Calculated longitudinal speed of sound, Debye temperature, Poisson's ratio and shear modulus for 13 crystals of four elements are tabulated here. Method: SevenNet-l3i5+D3(BJ), program: SevenNet.

| crystal | structure | longitudinal speed of sound (km/s) | elastic Debye temperature (K) | Poisson's ratio | shear modulus (GPa) |
|---|---|---|---|---|---|
| Si2GeSnO8 | Pm | 8.816 | 792 | 0.26 | 141.6 |
| Hf2SiSnO8 | Pc | 6.567 | 522 | 0.30 | 96.3 |
| TiSnPb2O6 | P4/mmm | 5.634 | 443 | 0.27 | 85.2 |
| Ca2HfSnO6 | P2_1/c | 6.643 | 526 | 0.28 | 84.8 |
| SrHf2PbO6 | Pmm2 | 5.337 | 397 | 0.29 | 73.3 |
| AlInCu2O4 | Imm2 | 6.256 | 441 | 0.35 | 52.4 |
| AlInCu2O4 | C2/m | 6.244 | 439 | 0.35 | 52.1 |
| LaScTa2O8 | P2 | 5.291 | 378 | 0.33 | 51.1 |
| Li4TaNb3O12 | R3 | 5.838 | 468 | 0.30 | 50.7 |
| ScTaPb2O6 | Amm2 | 4.489 | 324 | 0.31 | 48.2 |
| LaLu2YO6 | Pm | 4.960 | 335 | 0.35 | 46.8 |
| Al6Cd4SO12 | I-43m | 6.027 | 384 | 0.36 | 31.9 |
| Zn2GePbP4 | I-4 | 4.386 | 256 | 0.34 | 23.3 |

As a rule, though not without exceptions, a crystal with a higher shear modulus also has a higher Debye temperature. SrHf2PbO6 and Li4TaNb3O12 run against this: SrHf2PbO6 has the higher shear modulus (73.3 GPa against 50.7 GPa), yet its Debye temperature is lower, 397 K against 468 K.